**A table of minimum direct gaps for crystals of space group Immm**

Listed in the table are the minimum direct gaps of 8 crystals of space group Immm, computed with PBE using the VASP 6.6.1 code. Keep in mind that a different method, PBEsol, was used to relax the crystal structures before these calculations were done. The column with the mean atomic mass follows from the formula alone, not from the calculations.

| crystal | minimum direct gap (eV) | mean atomic mass (u) |
|---|---|---|
| Sc2AlN3 | 1.60 | 26.5 |
| Y4InN5 | 0.86 | 54.0 |
| ZrHf2O6 | 3.63 | 60.5 |
| Sc3Ga2N5 | 1.08 | 34.4 |
| Ca2ZnF6 | 5.43 | 28.8 |
| Sc3In2N5 | 1.14 | 43.5 |
| ZnSn2F6 | 3.26 | 46.3 |
| Sc3Al2N5 | 1.10 | 25.9 |

In this table the minimum direct gap and the mean atomic mass show no clear relation to each other. At one end of the range is Ca2ZnF6, whose minimum direct gap is largest in the table at 5.43 eV, and at the other end is Y4InN5, whose minimum direct gap is smallest, at 0.86 eV. For Sc3Al2N5 1.10 eV, Sc3Ga2N5 1.08 eV, Sc3In2N5 1.14 eV, where one element is replaced by the next one down the same group, the minimum direct gap changes direction along the way. It helps to split the table in two. Of the crystals, 5 contain nitrogen, and their mean minimum direct gap is 1.16 eV, whereas the other crystals have a mean of 4.11 eV.